Listed below are 11 crystals that contain indium with their volume per atom and elastic constant C12, all calculated with PBEsol using GPAW.

```
crystal         structure  volume per atom (Å³)  C12 (GPa)
ZrInFeCo            F-43m                 14.69        120
In3AsP2             I-4m2                 26.17         30
In2Pb        antifluorite                 31.45         38
MgInGe       half-Heusler                 23.76         46
Rb2AlInSe4          I-42m                 28.49         11
In3AuSb2Te2         P-4m2                 33.42         27
CuInS2              P-4m2                 20.82         43
LuIn2Ge            P4/mmm                 21.46         54
Rb2ScInSe4          I-42m                 29.24          9
Sc3InC              Pm-3m                 18.21         43
In4SeC2S              I-4                 20.97         67
```

Among these crystals, the volume per atom is largest for In3AuSb2Te2 (33.42 Å³) and smallest for ZrInFeCo (14.69 Å³). A larger volume per atom mostly goes with a lower elastic constant C12 in this table. LuIn2Ge has a larger volume per atom than Sc3InC, 21.46 Å³ against 18.21 Å³. Its elastic constant C12 is nevertheless higher, 54 GPa against 43 GPa.